Calculated mean nearest-neighbour distance, surface energy, density of states near the Fermi level and work function of films with (11-20) faces

The table below gives the mean nearest-neighbour distance, surface energy, density of states near the Fermi level and work function of 7 films with (11-20) faces, calculated with r2SCAN+rVV10 in the unnamed plane-wave code.

```
crystal	crystal structure	film	mean nearest-neighbour distance (Å)	surface energy (J/m²)	DOS within 0.2 eV of the Fermi level (states/eV per atom)	work function (eV)
TaWC(11-20)	P3m1	9.2 Å	2.11	4.0	0.590	4.07
LaI(11-20)	NiAs type	4.0 Å	3.34	0.8	1.772	2.72
WMoN2(11-20)	P3m1	8.7 Å	1.98	1.6	0.521	4.19
NbN(11-20)	WC type	5.8 Å	2.11	3.5	0.572	4.17
ThAl2(11-20)	P6/mmm	8.8 Å	2.80	1.7	0.744	4.19
InCu2Sb(11-20)	P-6m2	6.3 Å	2.55	1.1	0.515	4.71
Al3NiPt(11-20)	P3m1	8.3 Å	2.45	1.9	0.313	4.82
```

- The work function and the density of states near the Fermi level tend to move in opposite directions: crystals with a larger work function mostly show a lower density of states near the Fermi level.
- An exception can be seen in ThAl2(11-20), whose work function (4.19 eV) is larger than that of NbN(11-20) (4.17 eV), while its density of states near the Fermi level (0.744 states/eV per atom) is higher than that of NbN(11-20) (0.572 states/eV per atom).
- The density of states near the Fermi level ranges from 0.313 states/eV per atom for Al3NiPt(11-20) to 1.772 states/eV per atom for LaI(11-20).